Here we look at 12 crystals of space group C2/m. For each one, the shear modulus and Poisson's ratio were computed with MACE-MPA-0+D3(BJ), using MACE, and the results are collected in the table.

| crystal | shear modulus (GPa) | Poisson's ratio |
|---|---|---|
| LiBiBr4 | 7.1 | 0.269 |
| LiBiCl4 | 7.7 | 0.242 |
| LiBiI4 | 8.2 | 0.256 |
| Ga2Se5 | 11.0 | 0.285 |
| GeSnSe4 | 16.0 | 0.265 |
| MgZnCl4 | 16.4 | 0.272 |
| Bi4Se3S3 | 16.6 | 0.297 |
| Ge3As2P | 28.6 | 0.264 |
| ScIn3Cu4O8 | 34.3 | 0.373 |
| LaMg2TaO6 | 45.5 | 0.340 |
| AlInO3 | 65.7 | 0.307 |
| Mg4ZrTiO8 | 72.0 | 0.301 |

Sort the rows by Poisson's ratio and the shear modulus mostly climbs along with it, so a higher Poisson's ratio usually means a higher shear modulus. Ga2Se5 and Ge3As2P run against this tendency. Ga2Se5 has the higher Poisson's ratio of the two (0.285 and 0.264), while its shear modulus is lower (11.0 GPa and 28.6 GPa). For Bi4Se3S3, the Poisson's ratio is 0.297 and the shear modulus is 16.6 GPa. For Mg4ZrTiO8, the Poisson's ratio is 0.301, close to that of Bi4Se3S3, but the shear modulus is 72.0 GPa.